**Crystals of space group R-3m that contain nitrogen: net spin moment per atom, Fermi velocity, density of states near the Fermi level and mean nearest-neighbour distance**

This entry collects 9 crystals of space group R-3m that contain nitrogen. For each one, the net spin moment per atom, Fermi velocity, density of states near the Fermi level and mean nearest-neighbour distance were calculated with PBE, and the runs were done in VASP.

```
crystal,net moment per atom (μB),mean Fermi velocity (×10⁵ m/s),DOS within 0.2 eV of the Fermi level (states/eV per atom),mean nearest-neighbour distance (Å)
VMnN2,0.8,3.5,0.7,2.056
Mn2NCl,1.4,2.5,0.6,2.208
VCoN2,0.4,2.7,0.5,2.036
VCdN2,0.2,2.0,0.4,2.159
ZrCuN2,0.2,2.8,0.8,2.227
Mn2BrN,1.4,2.5,0.6,2.253
CrMoN2,0.7,3.9,0.6,2.096
Mn2HN,0.9,3.0,0.5,1.966
Mn2NF,1.5,2.6,0.5,2.111
```

If you separate out the 5 crystals that contain manganese, their mean net spin moment per atom comes to 1.2 μB. The remaining crystals have a mean of 0.4 μB. There is no clear trend linking the net spin moment per atom to the Fermi velocity in this set.